Here we collect 13 point defects in crystals that contain fluorine. For each, the outward shift of the neighbours, maximum atomic spin moment and maximum gap near the Fermi level were calculated with PBEsol, using GPAW.

| crystal | crystal structure | defect | mean outward shift of neighbours (Å) | max. spin moment of an atom (μB) | max. gap near the Fermi level (eV) |
|---|---|---|---|---|---|
| K2NiF4 | I4/mmm | F vacancy (next to 1 Ni), cell of 27 atoms | -0.12 | 1.575 | 0.35 |
| Mn3NiF8 | P2/m | Mn vacancy (site 2 of 2), cell of 23 atoms | 0.20 | 4.210 | 0.40 |
| MnNiF4 | Cmmm | Ni vacancy, cell of 23 atoms | 0.22 | 4.014 | 0.48 |
| Mg3NiF8 | P2/m | F vacancy (site 1 of 4), cell of 23 atoms | 0.19 | 1.415 | 0.75 |
| Cs2PtF6 | Fm-3m | F vacancy, cell of 35 atoms | -0.13 | 0.563 | 1.18 |
| Sr3CaHF7 | Amm2 | F vacancy (site 4 of 5), cell of 23 atoms | 0.01 | 0.030 | 3.19 |
| MgCdF4 | P4/mmm | Mg vacancy, cell of 23 atoms | 0.25 | 0.101 | 4.18 |
| AlF3 | Cmcm | F vacancy (site 1 of 4), cell of 23 atoms | -0.04 | 0.098 | 4.91 |
| LuYF6 | P2/m | F vacancy (next to 3 F, 2 Lu and 1 Y), cell of 31 atoms | -0.05 | 0.098 | 5.04 |
| NaBF4 | Cmcm | F vacancy (site 1 of 2), cell of 35 atoms | -0.08 | 0.130 | 5.09 |
| K2GeF6 | P-3m1 | K vacancy, cell of 26 atoms | 0.05 | 0.050 | 6.09 |
| KMgF3 | cubic perovskite | Mg vacancy, cell of 39 atoms | 0.08 | 0.160 | 7.20 |
| RbKMg2F6 | P4/mmm | K-on-Mg antisite, cell of 30 atoms | 0.25 | 0.108 | 7.38 |

Knowing the maximum gap near the Fermi level of a crystal here tells us little about its outward shift of the neighbours. For the 4 crystals that contain magnesium, the mean outward shift of the neighbours comes to 0.19 Å. The remaining crystals average 0.01 Å.